The table below lists the net spin moment per atom and volume per atom of 6 crystals that contain cadmium, calculated with PBEsol in VASP.

| crystal | net moment per atom (μB) | volume per atom (Å³) |
|---|---|---|
| ZnCd2CuO4 (P3m1) | 0.07 | 13.7 |
| VCd2Ge (P4/mmm) | 0.49 | 17.7 |
| MnCdCu2Cl6 (R3) | 0.50 | 22.0 |
| Mn3Cd3O8 (C2/m) | 0.72 | 12.0 |
| Cr4CdCoO8 (F-43m) | 1.07 | 10.8 |
| EuInCdSb2 (P3m1) | 1.38 | 29.2 |

Cr4CdCoO8 and EuInCdSb2 mark the lower and upper limits of the volume per atom, with 10.8 Å³ and 29.2 Å³ respectively. No clear relation between volume per atom and net spin moment per atom shows up in this table. Mean volume per atom: 12.2 Å³ for the 3 crystals that contain oxygen, 23.0 Å³ for all others.